Point defects in crystals that contain oxygen: gap between filled and empty levels and distance to the site's neighbours

The table lists the gap between filled and empty levels and distance to the site's neighbours of 9 point defects in crystals that contain oxygen. The values were calculated with r2SCAN in the unnamed plane-wave code.

```
crystal,crystal structure,defect,gap between filled and empty levels (eV),mean distance to neighbours (Å)
SrTiO3,cubic perovskite,"Sc-doped, cell of 40 atoms",0.0,2.66
CdSnO3,Pnma,4.17% Se,0.9,2.46
SnO2,rutile,6.25% Se,0.8,2.46
CaMo2PbO8,I-4,3.12% Cl,1.0,2.39
Cs2CuAuO2,C2/m,"Pb-doped, cell of 36 atoms",0.0,2.24
ZrO2,rutile,"Bi-doped, cell of 24 atoms",0.0,2.22
K3TaO8,I-42m,"Hf-doped, cell of 48 atoms",0.0,2.11
TaInO4,P2/c,12.5% H,0.0,2.10
In2Si2O7,C2/m,"Mn-doped, cell of 33 atoms",1.3,2.06
```

These crystals show no clear trend in the gap between filled and empty levels with the distance to the site's neighbours. Of the crystals in the table, Sc-doped SrTiO3 has the largest distance to the site's neighbours, at 2.66 Å. Mn-doped In2Si2O7 has the smallest, at 2.06 Å.